Computed maximum gap near the Fermi level, maximum shift of a host atom and defect formation energy across point defects in crystals that contain zinc

This table collects calculated maximum gap near the Fermi level, maximum shift of a host atom and defect formation energy for 17 point defects in crystals that contain zinc, obtained with r2SCAN in the unnamed plane-wave code.

```
crystal      crystal structure                                                                defect  max. gap near the Fermi level (eV)  max. shift of a host atom (Å)  defect formation energy (eV)
Zn3CdO4                   P3m1                     Zn-on-Cd antisite (site 2 of 2), cell of 48 atoms                                0.59                           0.24                          −1.2
ZnCd2S3                   Imm2                                   Cd-on-Zn antisite, cell of 30 atoms                                1.76                           0.19                           0.3
MgZn3Hg2S6                  Cm                             S vacancy (site 5 of 6), cell of 23 atoms                                1.55                           0.75                           1.9
Zn2CdTe2S                   Cm                  Te vacancy (next to 2 Cd and 2 Zn), cell of 35 atoms                                1.54                           0.79                           2.3
Zn3Hg2Se5                 Imm2                     Hg-on-Se antisite (site 2 of 3), cell of 30 atoms                                0.76                           0.76                           2.4
MgZnCd2S4                   Pm                                     Cu interstitial, cell of 33 atoms                                1.74                           0.20                           2.6
ZnCd3S4                  P-42m  S vacancy, −0.5% biaxial strain in the (001) plane, cell of 31 atoms                                2.27                           0.57                           2.8
Zn3Cd4SeS6                 R3m                             S vacancy (site 6 of 6), cell of 41 atoms                                1.33                           0.51                           2.9
Zn2TeSe                  P-4m2                                          Te vacancy, cell of 31 atoms                                1.78                           0.84                           3.2
Zn4SeS3                   Amm2                                          Se vacancy, cell of 47 atoms                                2.32                           0.70                           3.6
KLaZnH6                   P3m1                                          Zn vacancy, cell of 53 atoms                                2.05                           0.35                           3.9
Zn4TeSe2S                I-42m                                     Ar interstitial, cell of 33 atoms                                1.34                           1.23                           3.9
Zn2InCuSe4               I-42m                                   Cu-on-Se antisite, cell of 32 atoms                                0.58                           0.40                           3.9
MgZn6Te2Se5                R3m                            Se vacancy (site 3 of 5), cell of 41 atoms                                0.87                           0.66                           4.1
Zn5Se2S3                   R3m                             S vacancy (site 2 of 3), cell of 29 atoms                                1.85                           0.52                           4.2
ZnO                  rock salt                                           O vacancy, cell of 53 atoms                                1.15                           0.07                           4.6
MgZnO2                  Pmc2_1                             O vacancy (site 2 of 2), cell of 31 atoms                                2.66                           0.30                           5.1
```

Of all entries, the Ar interstitial in Zn4TeSe2S has the largest maximum shift of a host atom, 1.23 Å, and the O vacancy in ZnO the smallest, 0.07 Å. Across the table, knowing the defect formation energy of a crystal says little about its maximum shift of a host atom. The mean maximum shift of a host atom is 0.88 Å among the 4 crystals that contain tellurium and 0.43 Å among the others. The energies listed are for neutral defects, where atoms are exchanged with the pure elements.